**Calculated minimum direct gaps for crystals that contain iodine**

This table holds minimum direct gaps for 13 crystals that contain iodine. The values come from PBE calculations in GPAW 26.7.0. The structures were relaxed beforehand with PBEsol. No calculation enters the mean atomic mass, which follows from the formula.

| crystal | minimum direct gap (eV) | mean atomic mass (u) |
|---|---|---|
| Cu2HIO (Pnma) | 0.4 | 54.2 |
| CsSr2AsI2 (P-6m2) | 0.6 | 106.1 |
| NaTlPb2I6 (P4/mmm) | 1.4 | 140.3 |
| Cs2Pb2IBr5 (Cmmm) | 1.5 | 120.7 |
| In4PbI6 (Pbam) | 1.6 | 129.8 |
| TlI (CsCl type) | 1.9 | 165.6 |
| Na4I2O (I4/mmm) | 2.4 | 51.7 |
| K4PbI6 (Pbam) | 3.1 | 102.3 |
| RbCaI3 (Pnma) | 3.5 | 101.2 |
| CsCaI3 (Pnma) | 3.5 | 110.7 |
| NaCaI3 (Pnma) | 3.5 | 88.8 |
| CsI (CsCl type) | 4.1 | 129.9 |
| Li6ICl5 (Cmmm) | 5.6 | 28.8 |

Li6ICl5 has the largest minimum direct gap in the table (5.6 eV), and Cu2HIO has the smallest (0.4 eV). Across these entries, mean atomic mass and minimum direct gap vary without a clear connection. In4PbI6 (129.8 u) and CsI (129.9 u) nearly match in mean atomic mass. In minimum direct gap they differ clearly, 1.6 eV against 4.1 eV.